## Crystals of space group I-4 that contain selenium compared by formation energy and band gap

The following values of the formation energy and band gap refer to 14 crystals of space group I-4 that contain selenium and were obtained from r2SCAN calculations performed with VASP. The column giving the mean atomic mass follows from the formula and therefore carries no computational uncertainty.

```
crystal	formation energy (eV/atom)	band gap (eV)	mean atomic mass (u)
CaGa2Se4	-1.127	2.8	70.77
NaBeAgSnSe4	-0.635	0.6	71.81
Ga2CuAgSe4	-0.549	0.6	78.34
TiSnSe4	-0.707	0.8	80.41
MgCu2GeSe4	-0.581	0.5	67.49
GaInAg2Se4	-0.536	0.6	89.52
ZnCu2GeSe4	-0.443	0.3	72.62
InAu2BSe4	-0.174	0.0	104.43
Cd5Te4Se	-0.597	1.1	115.14
ZrSnSe4	-0.783	1.2	87.64
ZnCuAgSnSe4	-0.443	0.0	83.92
CdHg4Te4Se	-0.271	0.0	150.41
AlPSe4	-0.482	1.7	62.31
CuAgHgSnSe4	-0.313	0.0	100.83
```

Averaged over the 3 crystals that contain gallium, the band gap is 1.3 eV. For the others it is 0.6 eV. The band gap and the formation energy tend to move in opposite directions: where the band gap is larger, the formation energy is mostly lower. One departure from this pattern concerns AlPSe4 and NaBeAgSnSe4. The band gap of AlPSe4 is larger (1.7 eV against 0.6 eV), while its formation energy is higher (-0.482 eV/atom against -0.635 eV/atom).